Listed here are 13 crystals of space group Pmmn that contain germanium together with their formation energy and band gap, which were obtained from r2SCAN calculations in VASP. Unlike the other columns, the mean atomic mass comes from the formula alone, not from the calculations.

```json
[
  {"crystal": "Hf2GeSnO8", "mean atomic mass (u)": 56, "formation energy (eV/atom)": -2.819, "band gap (eV)": 2.81},
  {"crystal": "SiGe2SnO8", "mean atomic mass (u)": 35, "formation energy (eV/atom)": -2.061, "band gap (eV)": 2.57},
  {"crystal": "SiGeSn2O8", "mean atomic mass (u)": 39, "formation energy (eV/atom)": -2.051, "band gap (eV)": 2.47},
  {"crystal": "TiSiGe2O8", "mean atomic mass (u)": 29, "formation energy (eV/atom)": -2.453, "band gap (eV)": 2.18},
  {"crystal": "HfGeO4", "mean atomic mass (u)": 53, "formation energy (eV/atom)": -2.619, "band gap (eV)": 1.77},
  {"crystal": "ZrGeO4", "mean atomic mass (u)": 38, "formation energy (eV/atom)": -2.546, "band gap (eV)": 1.71},
  {"crystal": "Cs3AgGe4", "mean atomic mass (u)": 100, "formation energy (eV/atom)": -0.274, "band gap (eV)": 1.15},
  {"crystal": "Cs3CuGe4", "mean atomic mass (u)": 94, "formation energy (eV/atom)": -0.263, "band gap (eV)": 1.14},
  {"crystal": "Cs3AuGe4", "mean atomic mass (u)": 111, "formation energy (eV/atom)": -0.346, "band gap (eV)": 1.09},
  {"crystal": "K3AuGe4", "mean atomic mass (u)": 76, "formation energy (eV/atom)": -0.316, "band gap (eV)": 0.97},
  {"crystal": "SrLaPd4Ge4", "mean atomic mass (u)": 94, "formation energy (eV/atom)": -0.811, "band gap (eV)": 0.00},
  {"crystal": "Cu3Ge", "mean atomic mass (u)": 66, "formation energy (eV/atom)": 0.008, "band gap (eV)": 0.00},
  {"crystal": "TiVSiGe", "mean atomic mass (u)": 50, "formation energy (eV/atom)": -0.355, "band gap (eV)": 0.00}
]
```

Across the table, the formation energy ranges from -2.819 eV/atom for Hf2GeSnO8 to 0.008 eV/atom for Cu3Ge. Moving to entries with a higher formation energy, one usually finds that the band gap is smaller.

This does not hold for Cs3AgGe4 compared with SrLaPd4Ge4. With a higher formation energy, -0.274 eV/atom versus -0.811 eV/atom, Cs3AgGe4 nonetheless has a larger band gap, 1.15 eV versus 0.00 eV. Cs3CuGe4 and TiVSiGe provide a further exception: with -0.263 eV/atom, the formation energy of Cs3CuGe4 is higher than the -0.355 eV/atom of TiVSiGe, while the band gap of Cs3CuGe4, at 1.14 eV, is larger than that of TiVSiGe (0.00 eV). Going down the group of the exchanged element, the formation energy drops with every step (Cs3CuGe4 -0.263 eV/atom, Cs3AgGe4 -0.274 eV/atom, Cs3AuGe4 -0.346 eV/atom).